For this exercise, 13 crystals of the CsCl type were calculated with PET-OMat-S in UPET, and the table gives their elastic constant C11, shear modulus and lattice parameter a.

| crystal | C11 (GPa) | shear modulus (GPa) | a (Å) |
|---|---|---|---|
| VMn | 441.1 | 115.27 | 2.87 |
| TaW | 336.5 | 65.90 | 3.24 |
| HfCo | 232.7 | 61.20 | 3.16 |
| MnMo | 239.9 | 51.53 | 2.99 |
| NiB | 316.3 | 45.43 | 2.51 |
| ScRu | 214.1 | 44.41 | 3.21 |
| FeSn | 242.5 | 40.68 | 3.14 |
| CuRh | 173.9 | 35.86 | 2.97 |
| YHg | 87.3 | 26.20 | 3.73 |
| ScAg | 89.7 | 23.00 | 3.44 |
| LiZn | 40.3 | 18.07 | 3.09 |
| LiAg | 43.3 | 11.90 | 3.18 |
| InPb | 37.3 | 6.30 | 3.91 |

The shear modulus ranges from 6.30 GPa for InPb up to 115.27 GPa for VMn. On the whole, a higher shear modulus goes with a higher elastic constant C11 in this table. A case that runs against it is HfCo, whose shear modulus of 61.20 GPa exceeds the 45.43 GPa of NiB, while its elastic constant C11 of 232.7 GPa is lower than the value for NiB, 316.3 GPa.